# Crystals of space group P4/mbm and their mean nearest-neighbour distance and density

Here we collect the mean nearest-neighbour distance and density of 13 crystals of space group P4/mbm. The values come from calculations with PET-OMat-S, run in UPET 0.3.1. The mean atomic mass comes from the chemical formula, not from the calculations.

```
crystal   mean nearest-neighbour distance (Å)  mean atomic mass (u)  density (g/cm³)
Zr2TaSi2                               2.5944                  83.9              7.9
Y2MgGe2                                2.7717                  69.5              5.1
Zr2InNi2                               2.6604                  82.9              8.0
La3Si2                                 2.9100                  94.6              5.6
Al2Mo3                                 2.5506                  68.4              7.4
LiSc2Ga2                               2.7222                  47.3              4.0
Pr2SnPb2                               3.1653                 163.0              8.6
MnFeB                                  2.1271                  40.5              7.6
Ti2PdSi2                               2.4648                  51.7              5.8
Nb3Ga2                                 2.5943                  83.6              8.1
Ta3Ga2                                 2.5787                 136.5             13.5
YB2C2                                  1.7565                  26.9              4.4
MoSO6                                  1.7636                  28.0              4.2
```

In this table, the mean nearest-neighbour distance of Pr2SnPb2 is the largest, at 3.1653 Å. That of YB2C2 is the smallest, at 1.7565 Å. In most cases, a larger mean nearest-neighbour distance comes with a higher mean atomic mass. Y2MgGe2 and Ta3Ga2 go against this trend. Y2MgGe2 has the larger mean nearest-neighbour distance of the two, 2.7717 Å against 2.5787 Å. Yet its mean atomic mass is lower: 69.5 u against 136.5 u.